Volume per atom and band gap across a set of crystals of space group Amm2 that contain fluorine

Calculated with PBEsol in GPAW, the volume per atom and band gap of 8 crystals of space group Amm2 that contain fluorine are collected in the table below.

| crystal | volume per atom (Å³) | band gap (eV) |
|---|---|---|
| TaTlF8 | 13.74 | 1.68 |
| Ag2BrF | 18.88 | 0.00 |
| BaSr3HF7 | 16.83 | 4.61 |
| BaPb3HF7 | 17.55 | 3.36 |
| NbSe2F | 26.43 | 0.00 |
| NbTlF8 | 13.76 | 1.78 |
| PSe2F | 27.45 | 0.00 |
| SbSe2F | 33.30 | 0.00 |

Of the entries, 3 contain selenium, and their mean band gap is 0.00 eV, compared with 2.29 eV for the remaining crystals. Taken over the whole table, a smaller band gap is mostly found together with a larger volume per atom. Compare BaSr3HF7 and TaTlF8. Although the volume per atom of BaSr3HF7 is larger (16.83 Å³ against 13.74 Å³), its band gap (4.61 eV) is larger than the 1.68 eV of TaTlF8.

Measured band gaps are usually larger than those calculated with PBEsol.